### Computed bulk modulus and volume per atom of selected crystals of space group P6/mmm

The table lists the bulk modulus and volume per atom of 13 crystals of space group P6/mmm, calculated with PET-MAD-S 1.6 in UPET.

| crystal | bulk modulus (GPa) | volume per atom (Å³) |
|---|---|---|
| BaSb2 | 35.15 | 36.711 |
| WSe3 | 70.62 | 31.193 |
| Sc2Hf2Al3 | 79.72 | 19.774 |
| Sc2Nb2Al3 | 104.00 | 18.212 |
| Ti | 103.45 | 17.124 |
| LuRu3Si2 | 198.35 | 15.514 |
| MoO3 | 163.08 | 14.894 |
| Cu3W4 | 226.32 | 13.940 |
| LaRu3B2 | 185.15 | 13.649 |
| ThLaRu6B4 | 207.95 | 13.551 |
| RbC8 | 84.87 | 13.355 |
| HfB2 | 189.46 | 9.775 |
| NbB2 | 198.18 | 9.322 |

Crystals with a higher bulk modulus mostly have a smaller volume per atom. LuRu3Si2 and RbC8 break the pattern. The bulk modulus is 198.35 GPa for LuRu3Si2 and 84.87 GPa for RbC8, yet the volume per atom of LuRu3Si2, 15.514 Å³, is larger than the 13.355 Å³ of RbC8. Another exception is found for Cu3W4. With 226.32 GPa, its bulk modulus is higher than the 189.46 GPa of HfB2, but its volume per atom (13.940 Å³) is larger than that of HfB2 (9.775 Å³). The volume per atom of BaSb2, 36.711 Å³, is the largest value in the table, and that of NbB2, 9.322 Å³, is the smallest.